The values of ionisation energy, layer spacing and mean nearest-neighbour distance below were calculated, not measured. They cover 9 sheets that contain molybdenum and were obtained with PBE+D3(BJ) in GPAW.

| crystal | form | ionisation energy (eV) | layer spacing (Å) | mean nearest-neighbour distance (Å) |
|---|---|---|---|---|
| MoSe2 | 4 layers | 4.940 | 6.3475 | 2.527 |
| MoS2 | turned 180°, S over S | 5.689 | 6.6301 | 2.401 |
| ZrMo2O8 | 2 layers | 8.818 | 6.0074 | 1.782 |
| CdMoTeO6 | 2 layers | 8.029 | 9.1155 | 1.867 |
| MoTe4Br | 2 layers | 4.878 | 6.4549 | 2.762 |
| WMoO4 | 3 layers | 6.277 | 5.0107 | 2.030 |
| MoTe2 | parallel, Te over Te | 4.820 | 7.6307 | 2.712 |
| WMoSe4 | 2 layers | 5.000 | 6.3781 | 2.530 |
| WMoTe4 | 2 layers | 4.660 | 6.8114 | 2.734 |

Crystals with a larger mean nearest-neighbour distance mostly have a lower ionisation energy. The tendency does not hold for MoTe4Br and MoTe2. MoTe4Br has a larger mean nearest-neighbour distance (2.762 Å vs. 2.712 Å). Its ionisation energy is nonetheless higher (4.878 eV vs. 4.820 eV).